# Calculated mean nearest-neighbour distances of crystals of space group P3m1

Below are the mean nearest-neighbour distances of 18 crystals of space group P3m1. These were computed, not measured. We used SevenNet-0+D3(BJ) as run in SevenNet. No calculation was needed for the mean atomic mass. The formula fixed it.

| crystal | mean atomic mass (u) | mean nearest-neighbour distance (Å) |
|---|---|---|
| In2TeSe | 109.05 | 2.758 |
| CdZnS2 | 60.48 | 2.382 |
| GaBi5Te5Se4 | 137.90 | 2.957 |
| Al4TeSe2S | 53.19 | 2.461 |
| Zn4TeSe3 | 78.25 | 2.476 |
| W4SeS7 | 86.56 | 2.421 |
| Hg4TeSe3 | 145.86 | 2.693 |
| MgZn2O3 | 33.84 | 1.983 |
| Sn2Se3S | 84.40 | 2.690 |
| MgZnCdTe3 | 97.48 | 2.719 |
| LaAlO3 | 42.78 | 2.054 |
| Ga3InTe2Se2 | 92.14 | 2.564 |
| GaInP2 | 61.62 | 2.409 |
| YGa3N4 | 44.26 | 1.985 |
| GaIn3Se3S | 85.39 | 2.583 |
| Cd4TeSe3 | 101.77 | 2.673 |
| MnSiN2 | 27.76 | 1.781 |
| Bi5AsTe5Se4 | 138.25 | 2.963 |

We saw a tendency in the table. Where the mean atomic mass was higher, the mean nearest-neighbour distance was mostly larger too. Ga3InTe2Se2 went against this. Its mean atomic mass was higher than that of Sn2Se3S (92.14 u against 84.40 u). Yet its mean nearest-neighbour distance was smaller: 2.564 Å against 2.690 Å. The mean nearest-neighbour distance ranged from 1.781 Å for MnSiN2 to 2.963 Å for Bi5AsTe5Se4.